Here are surface energy and mean nearest-neighbour distance for 16 films with (010) faces that contain molybdenum. Every value was calculated with PET-OMat-S, using UPET 0.3.1.

```
crystal         crystal structure   film  surface energy (J/m²)  mean nearest-neighbour distance (Å)
TiAl6Mo(010)                 C2/m  9.5 Å                   1.73                                 2.66
WMo2(010)                    Fmmm  8.9 Å                   2.92                                 2.66
Ta2WMo2(010)                 Fmmm  4.6 Å                   2.56                                 2.60
HfMoP2(010)                  Imm2  5.1 Å                   2.13                                 2.45
Ta2W3Mo(010)                 Cmm2  4.5 Å                   2.74                                 2.63
NbWMo2(010)                  Cmmm  9.0 Å                   2.75                                 2.71
Ta2W2Mo(010)                   Cm  4.5 Å                   2.72                                 2.58
Nb2WMo3(010)                 Cmm2  9.0 Å                   2.62                                 2.71
MoAs2(010)                   C2/m  8.2 Å                   1.29                                 2.56
TiMo2(010)                   Fmmm  6.9 Å                   2.39                                 2.69
Ta2NbWMo2(010)               Cmm2  6.9 Å                   2.56                                 2.74
WMoSi2Ge2(010)                 Cm  9.8 Å                   2.13                                 2.61
NbW2Mo3(010)                 Cmm2  6.8 Å                   2.86                                 2.70
W3Mo2(010)                   Fmmm  9.0 Å                   3.04                                 2.67
TaWMo(010)                   Fmm2  9.2 Å                   2.80                                 2.72
NbWMoC3(010)                 Amm2  7.4 Å                   3.14                                 2.13
```

There's no obvious connection between mean nearest-neighbour distance and surface energy in these numbers. The largest mean nearest-neighbour distance in the table belongs to Ta2NbWMo2(010) at 2.74 Å, and the smallest to NbWMoC3(010) at 2.13 Å.